This table lists the band gap, ionisation energy and electron affinity of 8 films with (110) faces. All values were calculated with HSE06 in VASP 6.6.1. We did not relax the structures with the same method. That step was done with LDA.

| crystal | crystal structure | film | band gap (eV) | ionisation energy (eV) | electron affinity (eV) |
|---|---|---|---|---|---|
| BeSe(110) | zinc blende | 3.6 Å | 4.396 | 6.915 | 2.52 |
| TiO2(110) | I4_1/amd | 4.0 Å | 3.439 | 6.974 | 3.54 |
| ZnSe(110) | zinc blende | 5.9 Å | 2.808 | 6.224 | 3.42 |
| CdTe(110) | zinc blende | 6.8 Å | 2.290 | 5.682 | 3.39 |
| AlP(110) | zinc blende | 7.7 Å | 2.091 | 6.269 | 4.18 |
| CdO(110) | zinc blende | 14.2 Å | 1.318 | 6.551 | 5.23 |
| InSb(110) | – | 14 Å, Sb at the surface | 1.256 | 4.878 | 3.62 |
| GaSb(110) | zinc blende | 8.6 Å | 1.168 | 4.898 | 3.73 |

Compare the band gap with the ionisation energy. On the whole, a larger band gap comes with a higher ionisation energy. Compare ZnSe(110) with CdO(110). The band gap is 2.808 eV for ZnSe(110) and 1.318 eV for CdO(110). By the tendency, you would expect the opposite of what we find: the ionisation energy of ZnSe(110) is lower, 6.224 eV against 6.551 eV. Of all crystals here, BeSe(110) has the largest band gap: 4.396 eV. GaSb(110) has the smallest band gap: 1.168 eV.